Mean nearest-neighbour distance, minimum optical phonon frequency and minimum direct gap for a set of crystals that contain sulfur

The table lists the mean nearest-neighbour distance, minimum optical phonon frequency and minimum direct gap of 11 crystals that contain sulfur. All values were calculated with r2SCAN+D3(BJ) in VASP 6.6.1.

| crystal | mean nearest-neighbour distance (Å) | min. optical phonon at Γ (cm⁻¹) | minimum direct gap (eV) |
|---|---|---|---|
| SO2 (Aea2) | 1.438 | 71.24 | 3.6 |
| K2S (antifluorite) | 3.181 | 134.37 | 3.0 |
| BPS4 (I222) | 1.951 | 83.66 | 2.5 |
| SnS2 (Ibam) | 2.416 | 63.78 | 2.5 |
| GeS2 (Ibam) | 2.226 | 79.29 | 2.3 |
| Mg2In2Te2S3 (P-3m1) | 2.562 | 23.39 | 2.0 |
| Ga2SeS (P-6m2) | 2.391 | 20.44 | 1.7 |
| SnSeS (P6_3mc) | 2.628 | 23.23 | 1.4 |
| Bi2S3 (R-3m) | 2.773 | 41.32 | 1.0 |
| SnS2 (P6_3/mmc) | 2.609 | −117.08 | 0.6 |
| Sb4Te4SeS (P2/m) | 2.952 | 42.62 | 0.2 |

K2S has the highest minimum optical phonon frequency in the table, 134.37 cm⁻¹. The lowest minimum optical phonon frequency belongs to SnS2 (P6_3/mmc), at −117.08 cm⁻¹. As a rule here, the minimum optical phonon frequency is higher in crystals whose minimum direct gap is larger.

Compare Ga2SeS with Sb4Te4SeS. With 1.7 eV against 0.2 eV, Ga2SeS has the larger minimum direct gap. Its minimum optical phonon frequency, however, is lower, at 20.44 cm⁻¹ against 42.62 cm⁻¹. Of the crystals listed, 3 contain tin. Their mean minimum optical phonon frequency is −10.02 cm⁻¹, while the remaining crystals average 62.04 cm⁻¹. Some frequencies in the table may be negative. These are imaginary frequencies, and they show that the structure would not stay in this form.